**Platinum-doped crystals: gap between filled and empty levels and substitution energy**

Here are 8 platinum-doped crystals. The gap between filled and empty levels and substitution energy in each row come from r2SCAN calculations run in the unnamed code.

| crystal | crystal structure | defect | gap between filled and empty levels (eV) | substitution energy (eV) |
|---|---|---|---|---|
| ZrO2 | P4_2/nmc | Pt-doped, cell of 48 atoms | 2.70 | 10.482 |
| GeO2 | P4_2/mnm | Pt-doped, cell of 24 atoms | 2.15 | 3.728 |
| SrTiO3 | I4/mcm | Pt-doped, cell of 40 atoms | 2.14 | 8.492 |
| Ge3N4 | P6_3/m | Pt-doped, cell of 28 atoms | 0.61 | 5.223 |
| Cu2ZnSnS4 | I-4 | Pt-doped, cell of 32 atoms | 0.00 | 2.429 |
| ZnSnP2 | I-42d | Pt-doped, cell of 40 atoms | 0.00 | 1.193 |
| Cu2ZnSnSe4 | I-4 | Pt-doped, cell of 40 atoms | 0.00 | 1.742 |
| NiCu2 | fluorite | Pt-doped, cell of 24 atoms | 0.00 | −0.577 |

Pt-doped GeO2 and Pt-doped SrTiO3 have nearly the same gap between filled and empty levels, 2.15 eV and 2.14 eV, but clearly different substitution energies: 3.728 eV against 8.492 eV. Crystals with a larger gap between filled and empty levels mostly have a higher substitution energy too. Pt-doped GeO2 and Pt-doped SrTiO3 go against this. Pt-doped GeO2 has the larger gap between filled and empty levels, 2.15 eV to 2.14 eV, while its substitution energy of 3.728 eV is lower than the 8.492 eV of Pt-doped SrTiO3. Averaged over the 3 crystals that contain oxygen, the gap between filled and empty levels is 2.33 eV. Over the remaining ones it is 0.12 eV. All defects here are neutral. Their energies assume atoms are exchanged with the pure elements.